## Lattice parameter c, density and volume per atom of crystals of space group P-4m2 that contain fluorine

Each row of the table is one of 6 crystals of space group P-4m2 that contain fluorine, and the columns give its lattice parameter c, density and volume per atom. The numbers were calculated in the unnamed code with PBEsol.

```
crystal,c (Å),density (g/cm³),volume per atom (Å³)
Ti3C2F,8.006,4.60,11.235
Ca2CdSe2F2,9.085,4.73,19.470
Sr2CdSe2F2,9.233,5.30,21.656
V3C2F,8.004,5.45,9.949
Ba2CdSe2F2,9.414,5.71,24.214
Fe3C2F,7.805,6.77,8.604
```

Ba2CdSe2F2 has the largest lattice parameter c in the table, at 9.414 Å. The smallest lattice parameter c belongs to Fe3C2F, at 7.805 Å. Sorted by volume per atom, the crystals stand in exactly the same order as sorted by lattice parameter c, without exception. The 3 crystals that contain selenium have a mean lattice parameter c of 9.244 Å. The others have a mean of 7.938 Å. Down one group of the periodic table, with everything else unchanged, the lattice parameter c rises step by step: Ca2CdSe2F2 9.085 Å, Sr2CdSe2F2 9.233 Å, Ba2CdSe2F2 9.414 Å.